Below are distance to the site's neighbours and change in volume per atom for 17 point defects in crystals that contain indium. These are calculated values, obtained with PBEsol in the unnamed plane-wave code.

| crystal | crystal structure | defect | mean distance to neighbours (Å) | change in volume (%) |
|---|---|---|---|---|
| La2Al3In | Pmm2 | 4.17% Zn | 2.68 | -0.1 |
| Zn3GaInO6 | R3m | Sn-doped, cell of 44 atoms | 2.12 | 0.5 |
| InAs | zinc blende | 12.5% Re | 2.38 | -2.3 |
| Nb3In | Pm-3n | Ga-doped, cell of 32 atoms | 2.86 | -0.9 |
| ScAlIn2O6 | R3 | Zn-doped, cell of 40 atoms | 2.08 | 1.3 |
| InSb | zinc blende | Ge-doped, cell of 32 atoms | 2.63 | -1.4 |
| InNi3 | Cu3Au type | Al-doped, cell of 32 atoms | 2.52 | -1.5 |
| NbInO4 | P2/c | Si-doped, cell of 24 atoms | 1.86 | -5.7 |
| Al2In2S5O | C2 | 25% Sn | 2.63 | 1.4 |
| Ga5InAs6 | Pm | Si-doped, cell of 48 atoms | 2.39 | -0.2 |
| Ga2In3As5 | R3m | Zn-doped, cell of 30 atoms | 2.43 | -2.0 |
| InP | zinc blende | Pb-doped, cell of 54 atoms | 2.66 | 1.0 |
| InN | wurtzite | Nb-doped, cell of 36 atoms | 1.97 | 0.5 |
| InCuO2 | P6_3/mmc | 25% Sn, −3.6% biaxial strain in the (0001) plane | 2.21 | 1.2 |
| In4Te3 | R-3m | As-doped, cell of 28 atoms | 2.99 | -0.7 |
| GaInSb2 | Cm | Pb-doped, cell of 32 atoms | 3.14 | 1.9 |
| In2S3 | R-3c | 6.25% Y | 2.69 | 0.8 |

In this table the change in volume per atom and the distance to the site's neighbours show no clear relation. The largest change in volume per atom is found for Pb-doped GaInSb2, with 1.9 %. The smallest is found for Si-doped NbInO4, with -5.7 %.